Listed below are 11 crystals of space group Amm2, each with its formation energy, mean nearest-neighbour distance and density as calculated with PBEsol in the unnamed code.

| crystal | formation energy (eV/atom) | mean nearest-neighbour distance (Å) | density (g/cm³) |
|---|---|---|---|
| Ta2W3CN4 | -0.676 | 2.190 | 15.769 |
| Ni5AgAu7Sb3 | 0.090 | 2.653 | 13.804 |
| HfTa2Nb2N5 | -1.278 | 2.173 | 12.354 |
| ThLaW2B8 | -0.543 | 2.051 | 10.181 |
| MgZr2In2CdNi4 | -0.276 | 2.576 | 7.871 |
| Tl2ICl | -0.823 | 3.084 | 6.987 |
| Zr2Ti2SiGe | -0.705 | 2.632 | 5.963 |
| K2TaVO6 | -2.518 | 1.996 | 5.487 |
| Ba2VAsO6 | -2.316 | 1.949 | 5.073 |
| Cs3VCr2F12 | -2.798 | 2.091 | 4.218 |
| RbAgB2F8 | -2.635 | 1.617 | 3.195 |

With 15.769 g/cm³, Ta2W3CN4 has the highest density in the table, and RbAgB2F8 has the lowest, at 3.195 g/cm³. Crystals with a higher formation energy mostly have a higher density as well. One exception is MgZr2In2CdNi4: its formation energy is higher than that of Ta2W3CN4 (-0.276 eV/atom against -0.676 eV/atom), yet its density, 7.871 g/cm³, is lower than that of Ta2W3CN4, 15.769 g/cm³. Averaged over the 3 crystals that contain vanadium, the density comes to 4.926 g/cm³, while the others average 9.515 g/cm³.